For 10 crystals of the NiAs type, the volume per atom and density were calculated with PBE in the unnamed plane-wave code. The values are collected in the following table. Unlike the other columns, the mean atomic mass is obtained from the formula rather than from the calculations. Densities calculated with PBE usually come out slightly low, because the volumes are slightly larger than measured.

```
crystal  volume per atom (Å³)  mean atomic mass (u)  density (g/cm³)
AgCl                     21.9                 71.66              5.4
SbAs                     25.1                 98.34              6.5
SnO                      16.8                 67.35              6.7
MnAs                     15.9                 64.93              6.8
PbSe                     30.2                143.09              7.9
TaSi                     16.0                104.52             10.8
PtS                      16.9                113.57             11.2
HgH                      14.7                100.80             11.4
IrO                      12.0                104.11             14.4
PtH                       9.2                 98.04             17.6
```

With 30.2 Å³, the volume per atom of PbSe is the largest in the table. That of PtH, 9.2 Å³, is the smallest. The table shows a tendency for the volume per atom to be smaller in crystals whose density is higher.

PtS and MnAs run against this tendency. PtS has the higher density of the two (11.2 g/cm³ and 6.8 g/cm³), while its volume per atom is larger (16.9 Å³ and 15.9 Å³). The greater density of PtS relative to MnAs comes from the mean atomic mass alone: 113.57 u for PtS and 64.93 u for MnAs. This outweighs the larger volume per atom of PtS. Another counterexample is given by PbSe and AgCl. With 7.9 g/cm³, the density of PbSe is higher than the 5.4 g/cm³ of AgCl, whereas the volume per atom of PbSe, 30.2 Å³, is larger than that of AgCl, 21.9 Å³. Density equals mean atomic mass over volume per atom, so the heavier atoms of PbSe, 143.09 u on average against 71.66 u for AgCl, make it the denser crystal despite its larger volume per atom.